Table of band gaps for crystals of space group P4/mmm that contain oxygen

Listed here are band gaps for 9 crystals of space group P4/mmm that contain oxygen. They were obtained from calculations with GPAW 26.7.0 at the MS2 level. Structures were taken from a prior relaxation with r2SCAN. The mean atomic mass requires no calculation beyond the formula of each crystal.

<table>
<tr><th>crystal</th><th>band gap (eV)</th><th>mean atomic mass (u)</th></tr>
<tr><td>MgHfAl2O6</td><td>2.5</td><td>35</td></tr>
<tr><td>NaLaTi2O6</td><td>2.4</td><td>35</td></tr>
<tr><td>CaHfAl2O6</td><td>2.4</td><td>37</td></tr>
<tr><td>SrHfAl2O6</td><td>2.3</td><td>42</td></tr>
<tr><td>BaHfAl2O6</td><td>2.2</td><td>47</td></tr>
<tr><td>BaZrAl2O6</td><td>2.0</td><td>38</td></tr>
<tr><td>BaAl2SnO6</td><td>0.0</td><td>41</td></tr>
<tr><td>BaTaPO2</td><td>0.0</td><td>76</td></tr>
<tr><td>BaSbPO2</td><td>0.0</td><td>64</td></tr>
</table>

Crystals with a larger band gap tend to have a lower mean atomic mass, though not in every case. SrHfAl2O6 and BaZrAl2O6 do not follow this tendency. SrHfAl2O6 has the larger band gap (2.3 eV against 2.0 eV), but its mean atomic mass (42 u) is higher than that of BaZrAl2O6 (38 u).